Crystals of space group P4/mmm: density and volume per atom from calculations

What you see in the table are the density and volume per atom of 10 crystals of space group P4/mmm, calculated with PBE using VASP. The mean atomic mass is just the formula's atomic masses averaged, so it is not an output of the calculations. Volumes calculated with PBE tend to be slightly larger than measured, so the densities are slightly too low.

<table>
<tr><th>crystal</th><th>density (g/cm³)</th><th>mean atomic mass (u)</th><th>volume per atom (Å³)</th></tr>
<tr><td>Si4S</td><td>2.713</td><td>28.88</td><td>17.7</td></tr>
<tr><td>InSe5</td><td>5.013</td><td>84.95</td><td>28.1</td></tr>
<tr><td>ReP2</td><td>8.458</td><td>82.72</td><td>16.2</td></tr>
<tr><td>LaZr</td><td>6.683</td><td>115.07</td><td>28.6</td></tr>
<tr><td>SbP</td><td>5.415</td><td>76.37</td><td>23.4</td></tr>
<tr><td>MgC</td><td>2.751</td><td>18.16</td><td>11.0</td></tr>
<tr><td>Li4PtSb</td><td>5.819</td><td>57.43</td><td>16.4</td></tr>
<tr><td>TaBr5</td><td>3.059</td><td>96.75</td><td>52.5</td></tr>
<tr><td>BeSO</td><td>2.269</td><td>19.02</td><td>13.9</td></tr>
<tr><td>YNb4N</td><td>6.690</td><td>79.09</td><td>19.6</td></tr>
</table>

Of all the crystals here, TaBr5 has the largest volume per atom, at 52.5 Å³, and MgC has the smallest, at 11.0 Å³. As a rough pattern, crystals with a larger volume per atom also tend to have a higher mean atomic mass, though not every pair follows it. One pair that breaks the pattern is Si4S and ReP2. The volume per atom of Si4S is 17.7 Å³ and that of ReP2 is 16.2 Å³, yet the mean atomic mass of Si4S, 28.88 u, is lower than the 82.72 u of ReP2.